**Crystals that contain iridium: density of states near the Fermi level and Fermi velocity**

This brief covers 13 crystals that contain iridium. The density of states near the Fermi level and Fermi velocity in the table come from my LDA calculations in Quantum ESPRESSO. Before these calculations, all structures were relaxed with PBE. The mean atomic mass is not a calculated result. It follows directly from the formula.

```
crystal     structure  mean atomic mass (u)  DOS within 0.2 eV of the Fermi level (states/eV per atom)  mean Fermi velocity (×10⁵ m/s)
Al2Ir          P4/mmm                 82.06                                                       0.33                             8.3
Co2IrRu          C2/m                102.79                                                       1.46                             3.3
Co2RhIr          R-3m                103.25                                                       1.49                             3.4
Co2Ir          I4/mmm                103.36                                                       1.43                             3.0
Cu2AgIr          P2/m                106.80                                                       0.75                             3.8
Al2PtIr        P4/mmm                110.32                                                       0.24                             8.6
FeNiIr2        P4/mmm                124.74                                                       1.31                             3.0
Ir2P     antifluorite                138.47                                                       0.31                             9.7
IrMo             Pmma                144.09                                                       0.69                             5.4
RhIr           P4/mmm                147.56                                                       1.18                             5.9
ZrIr3      Cu3Au type                166.97                                                       0.72                             5.0
HfIr3      Cu3Au type                188.79                                                       0.72                             4.9
PtIr3            P2/m                192.94                                                       1.31                             4.7
```

Averaged over the 3 crystals that contain cobalt, the Fermi velocity is 3.2 ×10⁵ m/s, against 5.9 ×10⁵ m/s for the rest. Crystals with a higher Fermi velocity mostly have a lower density of states near the Fermi level, though not in every case. Co2RhIr and FeNiIr2 do not fit the tendency. With 3.4 ×10⁵ m/s against 3.0 ×10⁵ m/s, Co2RhIr has the higher Fermi velocity, while its density of states near the Fermi level of 1.49 states/eV per atom is higher than the 1.31 states/eV per atom of FeNiIr2. A second exception: RhIr has the higher Fermi velocity (5.9 ×10⁵ m/s against 4.9 ×10⁵ m/s for HfIr3), yet its density of states near the Fermi level is higher (1.18 states/eV per atom against 0.72 states/eV per atom).